The mean nearest-neighbour distance, minimum optical phonon frequency and Debye temperature of crystals of space group C2/m that contain indium

Below are calculated values of the mean nearest-neighbour distance, minimum optical phonon frequency and Debye temperature for 11 crystals of space group C2/m that contain indium. The method is SevenNet-l3i5, and the program is SevenNet. The column with the mean atomic mass is not a computed result. It is derived from the formula.

| crystal | mean nearest-neighbour distance (Å) | mean atomic mass (u) | min. optical phonon at Γ (cm⁻¹) | elastic Debye temperature (K) |
|---|---|---|---|---|
| Lu3In2P5 | 2.75 | 90.9 | 50.1 | 250.50 |
| LaInAu2O4 | 2.11 | 89.0 | 58.6 | 206.62 |
| Lu3In2N5 | 2.36 | 82.5 | 91.0 | 419.89 |
| Hf2In2O7 | 2.00 | 63.5 | 44.1 | 277.14 |
| Y6GaInN8 | 2.38 | 51.9 | 44.0 | 493.70 |
| In3WMo2O12 | 2.01 | 50.7 | 76.0 | 439.46 |
| ScIn2Cu3O6 | 1.93 | 46.8 | 60.6 | 353.24 |
| Sc4In3N7 | 2.26 | 44.5 | 131.1 | 586.68 |
| Sc3In2N5 | 2.28 | 43.5 | 111.2 | 572.63 |
| Al5In | 2.85 | 41.6 | 40.2 | 172.35 |
| Sc4InN5 | 2.25 | 36.5 | 131.2 | 687.91 |

The Debye temperature is highest for Sc4InN5, with 687.91 K. It is lowest for Al5In, with 172.35 K. The table shows a link between the two properties. A higher minimum optical phonon frequency mostly comes with a higher Debye temperature. Compare LaInAu2O4 with Y6GaInN8. The minimum optical phonon frequency is higher for LaInAu2O4 (58.6 cm⁻¹) than for Y6GaInN8 (44.0 cm⁻¹). Still, the Debye temperature of LaInAu2O4 is lower, at 206.62 K against 493.70 K.

These results say nothing about whether each crystal can be made. Some have so far only been described on paper.